**Table of effective electron mass and minimum optical phonon frequency for crystals that contain zirconium**

For 7 crystals that contain zirconium, the table gives the effective electron mass and minimum optical phonon frequency. The values come from calculations with PBEsol, carried out in GPAW.

| crystal | electron mass (mₑ) | min. optical phonon at Γ (cm⁻¹) |
|---|---|---|
| ZrO2 (fluorite) | 0.75 | 246.7 |
| ZrSiC2 (R3m) | 0.49 | 128.5 |
| ZrSnS4 (I-4) | 0.67 | 59.3 |
| ZrHgS3 (R-3c) | 0.34 | 23.1 |
| ZrPCl (P-4m2) | 0.20 | -48.0 |
| Ca2ZrPbO6 (Fm-3m) | 0.37 | -239.2 |
| Mg2ZrHfO6 (P4/mmm) | 0.24 | -255.4 |

Of all crystals in the table, ZrO2 has the largest effective electron mass, at 0.75 mₑ. The smallest effective electron mass belongs to ZrPCl, at 0.20 mₑ. Crystals with a larger effective electron mass tend to have a higher minimum optical phonon frequency as well. Compare ZrSnS4 with ZrSiC2. The effective electron mass is 0.67 mₑ for ZrSnS4 and 0.49 mₑ for ZrSiC2. The minimum optical phonon frequency, however, is 59.3 cm⁻¹ for ZrSnS4 and 128.5 cm⁻¹ for ZrSiC2, so it is lower for ZrSnS4.

By convention, the table reports imaginary phonon frequencies with a negative sign. Any negative entry therefore marks the structure as unstable in this form.